The following table summarises band gap and electron affinity for 11 films that contain selenium. The values were computed in PySCF at the LDA level. Structures relaxed previously with PBE were used for these calculations.

```
crystal	crystal structure	film	band gap (eV)	electron affinity (eV)
CaSe(110)	rock salt	4.2 Å	2.44	2.698
SnPb2Se2S(11-20)	P3m1	4.3 Å	1.26	3.776
SnPbSeS(11-20)	R3m	4.3 Å	1.24	3.796
Al2SeS(100)	Pmn2_1	11.2 Å	1.15	4.114
Lu2SeO2(0001)	–	12 Å, Se at the surface	0.88	5.122
Sn2SeS(100)	Pmn2_1	6.2 Å	0.83	4.618
GeSn4Te4Se(11-20)	R3m	4.4 Å	0.79	4.154
Hg2TeSe(11-20)	P3m1	9.1 Å	0.74	4.719
SnSeS(110)	Imma	8.1 Å	0.50	5.476
Pb3Te2Se(10-10)	P-3m1	11.8 Å	0.40	4.429
Pb4SeS3(10-10)	R-3m	6.2 Å	0.38	4.575
```

At the ends of the range of the band gap stand CaSe(110) (2.44 eV) and Pb4SeS3(10-10) (0.38 eV). Crystals with a larger band gap tend to have a smaller electron affinity, though not without exceptions. One departure from this is found for Lu2SeO2(0001) compared with Pb3Te2Se(10-10). The band gap is larger for Lu2SeO2(0001) (0.88 eV against 0.40 eV), but the electron affinity is larger (5.122 eV against 4.429 eV).